**Maximum shift of a host atom and defect formation energy of point defects in crystals that contain sodium**

This table reports calculated maximum shift of a host atom and defect formation energy for 10 point defects in crystals that contain sodium. The calculations were made with PBE in VASP.

| crystal | crystal structure | defect | max. shift of a host atom (Å) | defect formation energy (eV) |
|---|---|---|---|---|
| Ba3Na2SrLi2H12 | P-4m2 | Ba-on-Na antisite, cell of 40 atoms | 1.067 | 2.312 |
| NaLiHg | P-6m2 | Li-on-Hg antisite, cell of 36 atoms | 0.721 | 0.384 |
| Na3Sb | P6_3/mmc | Sb vacancy, cell of 23 atoms | 0.455 | 0.910 |
| NaLiPt4 | F-43m | Na vacancy, cell of 23 atoms | 0.408 | 2.284 |
| NaS2 | I-42d | Na vacancy (6-fold site), cell of 23 atoms | 0.384 | 2.652 |
| NaLiCu2O4 | P-1 | O vacancy (4-fold site), cell of 23 atoms | 0.317 | 1.701 |
| NaSrIn3P4 | P-43m | P-on-In antisite, cell of 36 atoms | 0.262 | 2.055 |
| NaLiTa2O6 | R3 | Ta-on-Li antisite, cell of 40 atoms | 0.253 | 4.115 |
| Na3ICl2 | P-3m1 | Na vacancy (next to 3 Cl and 3 I), cell of 23 atoms | 0.159 | 3.192 |
| Na2NbSbO6 | R3 | Sb-on-Nb antisite, cell of 40 atoms | 0.082 | 4.113 |

As a tendency, the defect formation energy and the maximum shift of a host atom run in opposite directions: the crystals whose defect formation energy is higher mostly have a maximum shift of a host atom that is smaller. Compared with the O vacancy in NaLiCu2O4, the Ba-on-Na antisite in Ba3Na2SrLi2H12 has a higher defect formation energy, 2.312 eV against 1.701 eV. Its maximum shift of a host atom, however, is larger: 1.067 Å for the Ba-on-Na antisite in Ba3Na2SrLi2H12 and 0.317 Å for the O vacancy in NaLiCu2O4.

Among these crystals, the maximum shift of a host atom reaches its maximum of 1.067 Å for the Ba-on-Na antisite in Ba3Na2SrLi2H12 and its minimum of 0.082 Å for the Sb-on-Nb antisite in Na2NbSbO6. With a defect formation energy of 2.312 eV, the Ba-on-Na antisite in Ba3Na2SrLi2H12 is close to the Na vacancy in NaLiPt4 at 2.284 eV. Their maximum shifts of a host atom, 1.067 Å and 0.408 Å, are clearly different.